## Effective electron mass, volume per atom and density for crystals of space group Fm-3m

Calculated values of effective electron mass, volume per atom and density follow for 7 crystals of space group Fm-3m. Method: PBEsol+D3. Program: SIESTA 5.4.2. Mean atomic mass is not a calculated result. It follows from the formula.

| crystal | electron mass (mₑ) | mean atomic mass (u) | volume per atom (Å³) | density (g/cm³) |
|---|---|---|---|---|
| Cs2AgSbCl6 | 0.35 | 70.8 | 28.8 | 4.08 |
| Li3Sb | 0.36 | 35.6 | 16.6 | 3.57 |
| Ag2SiF6 | 0.47 | 39.8 | 12.0 | 5.50 |
| K2SiF6 | 0.56 | 24.5 | 13.8 | 2.94 |
| Ba2BiSbO6 | 0.29 | 70.1 | 15.8 | 7.37 |
| K2AgSbCl6 | 0.35 | 52.1 | 27.7 | 3.12 |
| Cs2SiF6 | 0.45 | 45.3 | 18.0 | 4.17 |

On the whole, the effective electron mass is smaller where the mean atomic mass is higher. Cs2AgSbCl6 and Ba2BiSbO6 are an exception. The mean atomic mass of Cs2AgSbCl6, 70.8 u, exceeds that of Ba2BiSbO6, 70.1 u, yet the effective electron mass of Cs2AgSbCl6 is larger: 0.35 mₑ against 0.29 mₑ. The 3 crystals that contain silicon have a mean effective electron mass of 0.49 mₑ. The others average 0.34 mₑ. K2SiF6 has the largest effective electron mass in the table, at 0.56 mₑ, and Ba2BiSbO6 the smallest, at 0.29 mₑ.